We consider 9 crystals of space group I4/mcm that contain aluminium. For each of them, density and lattice parameter a were calculated with r2SCAN+SOC, using the unnamed code.

```
crystal	density (g/cm³)	a (Å)
Al5Cu	3.4	6.205
Al5Pd	4.0	6.361
Al5Rh	4.0	6.387
Al2Cu	4.5	5.993
Al5Pt	5.4	6.365
Th2AlH4	8.7	7.637
Th2Al	9.6	7.660
AlPd3	9.9	5.367
AlPt3	17.3	5.475
```

Plotting the density against the lattice parameter a would give a scattered picture. In this table the two show no clear connection.